Films with (111) faces and their calculated surface energy and mean nearest-neighbour distance

The table below lists the surface energy and mean nearest-neighbour distance of 16 films with (111) faces, as calculated with EAM in LAMMPS.

| crystal | crystal structure | film | surface energy (J/m²) | mean nearest-neighbour distance (Å) |
|---|---|---|---|---|
| FeNi3(111) | Cu3Au type | 4.1 Å | 1.67 | 2.4738 |
| Ni(111) | fcc | 16.0 Å | 1.44 | 2.4844 |
| Fe3Pt(111) | Cu3Au type | 6.4 Å | 2.09 | 2.4935 |
| NiCu3(111) | Cu3Au type | 4.1 Å | 1.55 | 2.4964 |
| Co(111) | fcc | 18.3 Å | 1.95 | 2.5027 |
| PdPt3(111) | Cu3Au type | 9.1 Å | 2.02 | 2.6879 |
| AuPd3(111) | Cu3Au type | 4.5 Å | 1.35 | 2.6916 |
| Ru(111) | fcc | 13.2 Å | 2.67 | 2.7098 |
| Pd(111) | fcc | 13.7 Å | 1.22 | 2.7108 |
| W(111) | bcc | 22.8 Å | 3.33 | 2.7134 |
| NiAg3(111) | Cu3Au type | 6.9 Å | 1.01 | 2.7446 |
| Au3Pt(111) | Cu3Au type | 9.3 Å | 0.59 | 2.7510 |
| Al3Ag(111) | Cu3Au type | 4.7 Å | 0.97 | 2.7896 |
| Ag3Pd(111) | Cu3Au type | 7.1 Å | 1.03 | 2.7975 |
| TaAg3(111) | Cu3Au type | 7.2 Å | 1.06 | 2.8142 |
| Ag(111) | fcc | 7.0 Å | 0.62 | 2.8669 |

The highest surface energy in this set belongs to W(111) (3.33 J/m²), and the lowest surface energy belongs to Au3Pt(111) (0.59 J/m²). Comparing the columns shows that a smaller mean nearest-neighbour distance mostly accompanies a higher surface energy, even if the pattern has exceptions. Not every pair fits the tendency. The surface energy of W(111) (3.33 J/m²) is higher than that of Ni(111) (1.44 J/m²), but the mean nearest-neighbour distance of W(111), 2.7134 Å, is larger than the 2.4844 Å found for Ni(111). Another case that does not follow the tendency involves Ru(111) and FeNi3(111). The surface energy of Ru(111) is higher (2.67 J/m² against 1.67 J/m²), but its mean nearest-neighbour distance of 2.7098 Å is larger than that of FeNi3(111), which is 2.4738 Å. If the crystals that contain silver are taken separately, their 5 values of surface energy average 0.94 J/m², whereas the others average 1.81 J/m².